### Minimum direct gaps across crystals that contain phosphorus

Here are 11 crystals that contain phosphorus with their minimum direct gaps. The values come from TASK calculations run in GPAW. The crystal structures were relaxed with HSE06 beforehand. The mean atomic mass column isn't a calculated result. It follows directly from the formula.

| crystal | mean atomic mass (u) | minimum direct gap (eV) |
|---|---|---|
| CdP2 (Pna2_1) | 58 | 2.42 |
| KMg4As2P (P4/mmm) | 40 | 2.31 |
| ZnGeP2 (I-42d) | 50 | 2.19 |
| CdSiP2 (I-42d) | 51 | 2.11 |
| Na3P (ReO3 type) | 25 | 1.93 |
| MgBe3Ge4P8 (C2) | 37 | 1.87 |
| InP (wurtzite) | 73 | 1.86 |
| CdGeP2 (I-42d) | 62 | 1.83 |
| Ba4BiPO (I4mm) | 115 | 1.64 |
| Ba4BiPS (I4mm) | 117 | 1.63 |
| Ba4BiPSe (I4mm) | 124 | 1.59 |

- There is a rough inverse trend. A larger minimum direct gap usually comes with a lower mean atomic mass.
- CdP2 and Na3P go against this. CdP2 has the larger minimum direct gap of the two (2.42 eV against 1.93 eV), yet its mean atomic mass is higher: 58 u against 25 u.
- ZnGeP2 and MgBe3Ge4P8 are another exception: ZnGeP2 has the larger minimum direct gap (2.19 eV against 1.87 eV), yet its mean atomic mass is higher (50 u against 37 u).
- Down one group: Ba4BiPO 1.64 eV, Ba4BiPS 1.63 eV, Ba4BiPSe 1.59 eV. The minimum direct gap decreases at each step.
- The largest minimum direct gap belongs to CdP2 (2.42 eV), the smallest to Ba4BiPSe (1.59 eV).
- Mean minimum direct gap: 1.62 eV for the 3 crystals that contain bismuth, 2.06 eV for all others.